The table below lists the mean nearest-neighbour distance and density of 10 crystals of three elements, calculated with r2SCAN+D4+SOC in the unnamed code. The column for mean atomic mass is computed from the formula of each crystal and is independent of the method used.

<table>
<tr><th>crystal</th><th>mean atomic mass (u)</th><th>mean nearest-neighbour distance (Å)</th><th>density (g/cm³)</th></tr>
<tr><td>H9C14I (Pnma)</td><td>12.67</td><td>1.18</td><td>1.9</td></tr>
<tr><td>CdH6C2 (P2_1/c)</td><td>15.83</td><td>1.21</td><td>2.6</td></tr>
<tr><td>AlHO2 (Pmn2_1)</td><td>15.00</td><td>1.36</td><td>3.6</td></tr>
<tr><td>LuHO2 (Pmn2_1)</td><td>51.99</td><td>1.46</td><td>8.0</td></tr>
<tr><td>Zn2PBr (P3m1)</td><td>60.41</td><td>2.35</td><td>4.3</td></tr>
<tr><td>Zn2AsBr (R3m)</td><td>71.40</td><td>2.42</td><td>4.7</td></tr>
<tr><td>Zn2BiBr (R3m)</td><td>104.91</td><td>2.66</td><td>5.7</td></tr>
<tr><td>AsPTe3 (C2/m)</td><td>97.74</td><td>2.78</td><td>5.9</td></tr>
<tr><td>SbAsTe3 (C2/m)</td><td>115.90</td><td>2.90</td><td>6.2</td></tr>
<tr><td>BiAsTe3 (C2/m)</td><td>133.34</td><td>2.91</td><td>6.8</td></tr>
</table>

- As a rule, the crystals whose mean nearest-neighbour distance is larger are also those whose mean atomic mass is higher. The tendency is not without exceptions.
- Not every pair follows the trend, however. AlHO2 has a larger mean nearest-neighbour distance than CdH6C2, with 1.36 Å compared with 1.21 Å, but its mean atomic mass of 15.00 u is lower than the 15.83 u of CdH6C2.
- The mean nearest-neighbour distance ranges from 1.18 Å for H9C14I to 2.91 Å for BiAsTe3.